**Surface energy and mean nearest-neighbour distance of films that contain nitrogen**

This table gives surface energy and mean nearest-neighbour distance for 9 films that contain nitrogen. Calculations done in VASP 6.6.1 at the PBE level.

```
crystal           crystal structure    film  surface energy (J/m²)  mean nearest-neighbour distance (Å)
In5As2P2N(11-20)                R3m   4.2 Å                   0.31                                 2.41
GaIn2As2N(100)                I-4m2   8.0 Å                   0.49                                 2.33
YInN2(100)                   P4/nmm   8.6 Å                   1.76                                 2.29
CaZrPN(11-20)                   R3m   3.5 Å                   0.71                                 2.23
HfN(001)                  rock salt  13.6 Å                   1.44                                 2.21
YSc5N6(100)                    C2/m  14.6 Å                   2.66                                 2.17
Ti4CN(100)                     Cmmm   7.1 Å                   2.58                                 2.07
ScAlN2(11-20)                  R-3m   9.2 Å                   2.50                                 2.00
GaN(10-10)                 wurtzite  11.2 Å                   1.56                                 1.91
```

Largest value of surface energy is for YSc5N6(100) (2.66 J/m²). Smallest is for In5As2P2N(11-20) (0.31 J/m²). Crystals with a higher surface energy mostly have a smaller mean nearest-neighbour distance. Not without exceptions. YSc5N6(100) and GaN(10-10) go against this. Surface energy: 2.66 J/m² for YSc5N6(100), 1.56 J/m² for GaN(10-10). Mean nearest-neighbour distance: 2.17 Å for YSc5N6(100), 1.91 Å for GaN(10-10). So YSc5N6(100) has the higher surface energy but the larger mean nearest-neighbour distance. YInN2(100) also goes against the trend when compared with HfN(001). Its surface energy is higher (1.76 J/m² vs. 1.44 J/m²). Yet its mean nearest-neighbour distance is larger (2.29 Å vs. 2.21 Å). Mean surface energy for the 3 crystals that contain indium: 0.85 J/m². For the rest: 1.91 J/m².